**Table of mean nearest-neighbour distance, band gap and density for crystals that contain chlorine**

Calculated values, PBE in GPAW: mean nearest-neighbour distance, band gap and density for 13 crystals that contain chlorine, one row per crystal. The mean atomic mass is not a result of the calculations. It follows from the formula.

| crystal | mean atomic mass (u) | mean nearest-neighbour distance (Å) | band gap (eV) | density (g/cm³) |
|---|---|---|---|---|
| CsCl (rock salt) | 84.2 | 3.53 | 4.86 | 3.18 |
| CsKCl2 (P4/mmm) | 60.7 | 3.39 | 4.61 | 2.59 |
| CsSrI2Cl (Pm) | 102.0 | 3.20 | 3.89 | 3.50 |
| CsRbSr2Cl6 (Amm2) | 60.6 | 3.00 | 5.22 | 2.93 |
| RbNaICl (P4mm) | 67.7 | 2.98 | 3.72 | 2.85 |
| CsSnPbCl5 (Fmmm) | 79.5 | 2.85 | 3.12 | 4.05 |
| CsScCl3 (cubic perovskite) | 56.8 | 2.80 | 0.00 | 3.41 |
| ZnTl2I3Cl (P2_1) | 127.2 | 2.72 | 3.08 | 5.06 |
| Cs2Cu2I3Cl3 (Cm) | 88.0 | 2.67 | 0.00 | 4.03 |
| K2SnCl6 (P4/mnc) | 45.5 | 2.66 | 2.69 | 2.53 |
| CuBiSCl2 (Cmcm) | 75.1 | 2.56 | 0.63 | 5.49 |
| ZnTl2Cl4 (P2_1) | 88.0 | 2.55 | 3.92 | 4.56 |
| GaAgAsCl (I2_12_12_1) | 72.0 | 2.47 | 0.40 | 4.52 |

On the whole the density goes up with the mean atomic mass, with some exceptions. I note CsSrI2Cl as an exception. Against CuBiSCl2, it has the higher mean atomic mass (102.0 u against 75.1 u), while its density is lower (3.50 g/cm³ against 5.49 g/cm³). Although the atoms of CsSrI2Cl are heavier than those of CuBiSCl2, it comes out less dense, because each atom occupies 48.378 Å³ while in CuBiSCl2 it is 22.706 Å³. Of all rows, CuBiSCl2 shows the highest density, at 5.49 g/cm³. The lowest density belongs to K2SnCl6, at 2.53 g/cm³.